Calculated net spin moment per atom and formation energy for crystals of space group R-3m

For 10 crystals of space group R-3m, we calculated the net spin moment per atom and formation energy with PBE, using Quantum ESPRESSO 7.5. The results are collected in the table that follows. Only the mean atomic mass does not come from the calculations, since it is determined by the formula.

<table>
<tr><th>crystal</th><th>net moment per atom (μB)</th><th>formation energy (eV/atom)</th><th>mean atomic mass (u)</th></tr>
<tr><td>Li3NbFe3O8</td><td>0.93</td><td>-1.7560</td><td>27.28</td></tr>
<tr><td>MgMn3Cu2O8</td><td>0.64</td><td>-1.5962</td><td>31.73</td></tr>
<tr><td>K4CrPtF12</td><td>0.11</td><td>-2.4452</td><td>35.08</td></tr>
<tr><td>Na2Ti3Cl8</td><td>0.46</td><td>-1.5455</td><td>36.40</td></tr>
<tr><td>Mn3Cu2O5</td><td>1.30</td><td>-1.0147</td><td>37.19</td></tr>
<tr><td>CrAgO2</td><td>0.75</td><td>-1.3312</td><td>47.97</td></tr>
<tr><td>FeCo</td><td>2.09</td><td>0.0555</td><td>57.39</td></tr>
<tr><td>AlInFe2Co4</td><td>1.27</td><td>-0.1139</td><td>61.15</td></tr>
<tr><td>In2Fe3</td><td>1.30</td><td>0.1324</td><td>79.43</td></tr>
<tr><td>MnCuTe2</td><td>1.01</td><td>-0.0327</td><td>93.42</td></tr>
</table>

As a rule of thumb, the formation energy follows the mean atomic mass here. A crystal whose mean atomic mass is higher mostly has a formation energy that is higher. Compare K4CrPtF12 and Li3NbFe3O8: the mean atomic mass is higher for K4CrPtF12 (35.08 u, against 27.28 u), while the formation energy is lower (-2.4452 eV/atom, against -1.7560 eV/atom). The highest formation energy belongs to In2Fe3 (0.1324 eV/atom), while K4CrPtF12 has the lowest (-2.4452 eV/atom). Of the crystals in the table, 4 contain iron. Their mean formation energy is -0.4205 eV/atom, against -1.3276 eV/atom for the others.